### Summary of density and transverse speed of sound across crystals of space group P4/mmm

Entries: 19 crystals of space group P4/mmm. Columns: density and transverse speed of sound, as calculated with r2SCAN in the unnamed plane-wave code. Unlike the other columns, the mean atomic mass needs no calculation: the formula fixes it.

| crystal | mean atomic mass (u) | density (g/cm³) | transverse speed of sound (km/s) |
|---|---|---|---|
| Ta2PtW | 185.2 | 18.43 | 2.183 |
| NbIrRu2 | 121.8 | 13.85 | 3.395 |
| BaSrBiCl | 117.3 | 5.08 | 1.858 |
| ZrTaGe2 | 104.4 | 9.11 | 2.702 |
| Sn3PbSe3S | 104.0 | 6.37 | 2.194 |
| Ge2SnPbSe4 | 98.4 | 6.38 | 2.393 |
| BaSrSbCl | 95.5 | 4.27 | 2.110 |
| Ta3NbC4 | 85.5 | 12.74 | 4.148 |
| BaSrAsCl | 83.8 | 4.22 | 2.324 |
| BaSrPCl | 72.8 | 3.81 | 2.531 |
| TiMnCo4Sn2 | 72.0 | 8.82 | 3.222 |
| HfTiPC | 67.3 | 7.81 | 3.978 |
| SrSn2PbO6 | 62.8 | 7.75 | 3.541 |
| Al5CuWMo | 59.8 | 6.86 | 4.096 |
| Ti2TaAl5 | 51.4 | 5.37 | 4.032 |
| HfV3N4 | 48.4 | 8.41 | 4.320 |
| Sc2InN3 | 41.1 | 5.78 | 4.882 |
| Y2Sc5InN8 | 39.3 | 5.26 | 5.133 |
| Sc3AlN4 | 27.2 | 4.22 | 6.372 |

In most cases a higher mean atomic mass comes with a lower transverse speed of sound. Not every pair follows this. For NbIrRu2 the mean atomic mass is 121.8 u, for BaSrSbCl it is 95.5 u, yet the transverse speed of sound of NbIrRu2, at 3.395 km/s, is higher than the 2.110 km/s of BaSrSbCl. Of the entries, 3 contain scandium. Their transverse speed of sound averages 5.462 km/s, that of the others 3.064 km/s. The transverse speed of sound is highest for Sc3AlN4 and lowest for BaSrBiCl, at 6.372 km/s and 1.858 km/s.